This page gives calculated mean nearest-neighbour distance, effective hole mass and effective electron mass for 10 crystals that contain tellurium. The calculations were done in SIESTA 5.4.2 at the PBEsol+D3 level.

| crystal | structure | mean nearest-neighbour distance (Å) | hole mass (mₑ) | electron mass (mₑ) |
|---|---|---|---|---|
| GaCuTe2 | I-42d | 2.5580 | 0.119 | 0.049 |
| ZnCd4HgTe6 | Pm | 2.7359 | 0.126 | 0.050 |
| Cd2TeSe | Pmn2_1 | 2.6562 | 0.168 | 0.062 |
| Cd4Te3S | Pmm2 | 2.6493 | 0.166 | 0.071 |
| Cd3Te2S | I-4m2 | 2.6414 | 0.180 | 0.075 |
| AlIn3Hg2Te8 | C2 | 2.7468 | 0.143 | 0.077 |
| GaAg2BTe4 | I-4 | 2.4396 | 0.211 | 0.095 |
| MgCd2Te3 | P3m1 | 2.7793 | 0.234 | 0.097 |
| Mg5Te4Se | I-4 | 2.6773 | 0.450 | 0.171 |
| Na2Te | antifluorite | 3.1045 | 0.624 | 0.217 |

On the whole, the effective electron mass and the effective hole mass go up together: a larger effective electron mass tends to come with a larger effective hole mass. AlIn3Hg2Te8 and Cd2TeSe do not follow this. The effective electron mass of AlIn3Hg2Te8 is larger (0.077 mₑ versus 0.062 mₑ), but its effective hole mass of 0.143 mₑ is smaller than the 0.168 mₑ of Cd2TeSe.

Whether all of these crystals can be made is not something these calculations show, and a few of them exist only on paper.